**Density and volume per atom for crystals that contain platinum**

Calculated values (PBE, the unnamed code) of the density and volume per atom are tabulated for 13 crystals that contain platinum. Mean atomic masses are taken from the formulas, not from the calculations.

```
crystal             mean atomic mass (u)  density (g/cm³)  volume per atom (Å³)
Pd3PtB2 (Pm)                       89.33             11.4                  13.0
PtReB (P4/mmm)                    130.70             16.6                  13.1
Pt9Rh7 (Imm2)                     154.76             17.2                  14.9
NiPt5 (P-3m1)                     172.35             19.2                  14.9
FePt4 (P6_3/mmc)                  167.23             18.4                  15.1
PtS (rock salt)                   113.57             11.7                  16.1
PtGe3 (Cu3Au type)                103.24              9.6                  17.8
Al2Pt (P6_3/mmc)                   83.01              7.1                  19.3
YPtS2 (P-6m2)                      87.03              7.4                  19.5
SrPt4Ge12 (Im-3)                  102.32              8.6                  19.8
MgPtS3 (Immm)                      63.11              5.1                  20.4
Cu5Pt2 (F-43m)                    101.13              7.9                  21.3
Pd3PtSe8 (P-1)                     95.51              6.2                  25.5
```

The density and the mean atomic mass tend to increase together. An exception is Pd3PtB2: its density is higher than that of SrPt4Ge12 (11.4 g/cm³ against 8.6 g/cm³), yet its mean atomic mass is lower (89.33 u against 102.32 u). The volume per atom of SrPt4Ge12 is 19.8 Å³, that of Pd3PtB2 is 13.0 Å³. Since density is the mean atomic mass divided by this volume, the greater room taken by the atoms of SrPt4Ge12 makes it the less dense crystal, although its atoms are heavier. An exception is also observed between YPtS2 and Pd3PtSe8. With density values of 7.4 g/cm³ and 6.2 g/cm³, the higher density belongs to YPtS2. However, the mean atomic mass of YPtS2 (87.03 u) is lower than that of Pd3PtSe8 (95.51 u). Pd3PtSe8 is less dense than YPtS2 even though its atoms are heavier. The reason is the larger volume per atom of Pd3PtSe8, 25.5 Å³, compared with 19.5 Å³ for YPtS2. Density is mean atomic mass over volume per atom. Density: maximum for NiPt5 (19.2 g/cm³), minimum for MgPtS3 (5.1 g/cm³).